Summary of work function and surface energy for films with (010) faces

For 12 films with (010) faces we calculated the work function and surface energy with PBEsol in GPAW. The values are set out in the following table.

<table>
<tr><th>crystal</th><th>crystal structure</th><th>film</th><th>work function (eV)</th><th>surface energy (J/m²)</th></tr>
<tr><td>GaIn2(010)</td><td>Fmmm</td><td>7.2 Å</td><td>4.108</td><td>0.453</td></tr>
<tr><td>PtRhO4(010)</td><td>Cmmm</td><td>9.6 Å</td><td>6.546</td><td>1.071</td></tr>
<tr><td>PdSn(010)</td><td>Pnma</td><td>3.9 Å</td><td>4.605</td><td>1.105</td></tr>
<tr><td>CuAuSn2(010)</td><td>Imm2</td><td>5.2 Å</td><td>4.446</td><td>1.128</td></tr>
<tr><td>VRuO4(010)</td><td>P2_1/c</td><td>7.2 Å</td><td>5.405</td><td>1.247</td></tr>
<tr><td>CuIrGe2(010)</td><td>Pnnm</td><td>9.8 Å</td><td>4.551</td><td>1.364</td></tr>
<tr><td>NaCo2AgO4(010)</td><td>C2/m</td><td>4.3 Å</td><td>3.959</td><td>1.413</td></tr>
<tr><td>HfGe2(010)</td><td>Cmcm</td><td>7.4 Å</td><td>4.224</td><td>1.415</td></tr>
<tr><td>ZrSi(010)</td><td>Cmcm</td><td>14.8 Å</td><td>3.275</td><td>2.247</td></tr>
<tr><td>TaNb2P3(010)</td><td>Cc</td><td>7.0 Å</td><td>4.207</td><td>2.623</td></tr>
<tr><td>FeCo(010)</td><td>Cmmm</td><td>11.9 Å</td><td>5.063</td><td>2.646</td></tr>
<tr><td>WMo3(010)</td><td>Cmmm</td><td>8.9 Å</td><td>4.722</td><td>3.211</td></tr>
</table>

Comparing surface energy with work function across the table shows no obvious pattern. The surface energy ranges from 0.453 J/m² for GaIn2(010) to 3.211 J/m² for WMo3(010).